## Results on ionisation energy, electron affinity and minimum direct gap for films that contain zinc

For 10 films that contain zinc, ionisation energy, electron affinity and minimum direct gap were calculated with GPAW 26.7.0 at the HSE06@PBE level, and the results are collected below. The crystal structures used here had been relaxed beforehand with PBEsol.

```
crystal            crystal structure    film  ionisation energy (eV)  electron affinity (eV)  minimum direct gap (eV)
Ta2ZnO6(001)                      C2  17.5 Å                    7.35                    1.72                     5.89
Mg2ZnO3(10-10)                 P-3m1   5.2 Å                    6.92                    4.06                     2.86
MgZnSe2(11-20)                   R3m   4.1 Å                    6.77                    3.09                     3.68
Zn2PI(11-20)                     R3m   4.0 Å                    6.45                    2.94                     3.70
ZnCdSe2(11-20)                   R3m   6.2 Å                    6.25                    3.70                     2.54
ZnBe2CdTe3Se(010)                 Cm   8.2 Å                    5.96                    3.02                     3.00
ZnCdTe2(110)                   I-42d   4.5 Å                    5.84                    2.94                     2.90
ZnSe2(110)                      Pa-3   4.4 Å                    5.84                    3.91                     2.14
ZnCd2Te3(110)                 Cmc2_1   8.8 Å                    5.84                    3.34                     2.50
Mg3ZnO4(010)                    C2/m   4.5 Å                    5.63                    3.30                     2.33
```

Ranked by minimum direct gap, Ta2ZnO6(001) stands at the top with 5.89 eV and ZnSe2(110) at the bottom with 2.14 eV. With some exceptions, the crystals whose electron affinity is larger show a smaller minimum direct gap. For Mg2ZnO3(10-10) and Mg3ZnO4(010), things go the other way: Mg2ZnO3(10-10) leads in electron affinity with 4.06 eV against 3.30 eV, but its minimum direct gap is larger, at 2.86 eV compared with 2.33 eV.